# Calculated density, minimum optical phonon frequency, mean nearest-neighbour distance and maximum zone-centre phonon frequency without LO shift of crystals of space group P4/mbm

For 9 crystals of space group P4/mbm, the density, minimum optical phonon frequency, mean nearest-neighbour distance and maximum zone-centre phonon frequency without LO shift were calculated in SevenNet with SevenNet-0, and the table collects the results.

```
crystal   density (g/cm³)  min. optical phonon at Γ (cm⁻¹)  mean nearest-neighbour distance (Å)  max. phonon at Γ, no LO shift (cm⁻¹)
MoTeO6                4.9                          -238.70                               1.9227                                 864.5
CoRe2B2              14.8                            13.21                               2.1193                                 589.1
SrRuO3                6.3                            72.71                               2.1230                                 520.6
OsRe2B2              17.3                           -55.05                               2.1478                                 578.7
Ti2WSi2               7.4                            78.06                               2.5084                                 436.1
Ti2TaSi2              7.2                            66.58                               2.5145                                 412.8
Mg2Ni2Sn              5.7                            35.34                               2.5683                                 263.2
Ti2MoGe2              7.0                            65.56                               2.5725                                 268.6
Ga2Ni2Sn              8.3                            58.83                               2.5881                                 230.7
```

At the top of the range in mean nearest-neighbour distance stood Ga2Ni2Sn with 2.5881 Å, and at the bottom MoTeO6 with 1.9227 Å. A higher maximum zone-centre phonon frequency without LO shift tended to go with a smaller mean nearest-neighbour distance. A counterexample was OsRe2B2 compared with SrRuO3. Its maximum zone-centre phonon frequency without LO shift of 578.7 cm⁻¹ exceeded the 520.6 cm⁻¹ of SrRuO3, but its mean nearest-neighbour distance of 2.1478 Å was larger than the 2.1230 Å of SrRuO3. Negative entries in the table of phonon frequencies denoted imaginary frequencies. Where they appeared, the structure was not stable in the form computed.